### Table of Fermi velocities for crystals of two elements

Calculations with rVV10 in VASP gave the Fermi velocities of 9 crystals of two elements. The table shows the results. The geometries come from an earlier relaxation with PBE. The formula alone gives the mean atomic mass. No calculation is needed for it.

```
crystal,mean Fermi velocity (×10⁵ m/s),mean atomic mass (u)
CrMo2 (I4/mmm),5.657,81
MnAs (NiAs type),3.184,65
MoB2 (P6/mmm),6.406,39
CoSi2 (fluorite),7.306,38
TiN (rock salt),6.901,31
MgRh (CsCl type),5.924,64
IrRu (WC type),5.110,147
SiGe2 (I4/mmm),10.994,58
WGe2 (I4/mmm),4.647,110
```

SiGe2 has the highest Fermi velocity in the table, 10.994 ×10⁵ m/s. MnAs has the lowest, 3.184 ×10⁵ m/s. The mean atomic mass tends to fall as the Fermi velocity rises. When the Fermi velocity is higher, the mean atomic mass is mostly lower.

IrRu and MnAs break the pattern. The Fermi velocity is 5.110 ×10⁵ m/s for IrRu and 3.184 ×10⁵ m/s for MnAs. The mean atomic mass is 147 u for IrRu and 65 u for MnAs, so that of IrRu is higher. This is not the only exception. For SiGe2 and TiN, the Fermi velocity is 10.994 ×10⁵ m/s and 6.901 ×10⁵ m/s, so SiGe2 has the higher Fermi velocity. The mean atomic mass is 58 u for SiGe2 and 31 u for TiN, so the mean atomic mass of SiGe2 is higher.